### Mean nearest-neighbour distance and surface energy for a set of films with (110) faces

We consider 8 films with (110) faces. Their mean nearest-neighbour distance and surface energy, given in the table, are results of PET-OMAD-S calculations carried out in UPET 0.3.1.

```
crystal,crystal structure,film,mean nearest-neighbour distance (Å),surface energy (J/m²)
Ba2AgSb(110),Heusler,8.7 Å,3.472,0.429
Sn(110),I4_1/amd,4.2 Å,2.926,0.564
Zr5Te4(110),I4/m,15.2 Å,2.905,0.588
InAu(110),P4/mmm,15.6 Å,2.886,0.461
CdTe(110),zinc blende,6.9 Å,2.771,0.277
Rh(110),fcc,8.0 Å,2.563,2.627
TiTaSi4(110),F222,4.1 Å,2.472,1.996
ScN(110),rock salt,11.1 Å,2.152,2.942
```

A higher surface energy is generally accompanied by a smaller mean nearest-neighbour distance in this table. Consider, as a counterexample, Sn(110) and CdTe(110). The surface energy is 0.564 J/m² for Sn(110) and 0.277 J/m² for CdTe(110), whereas the mean nearest-neighbour distance is 2.926 Å and 2.771 Å, so the mean nearest-neighbour distance of Sn(110) is larger despite its higher surface energy. The mean nearest-neighbour distance is largest for Ba2AgSb(110), which reaches 3.472 Å, and smallest for ScN(110), which has 2.152 Å.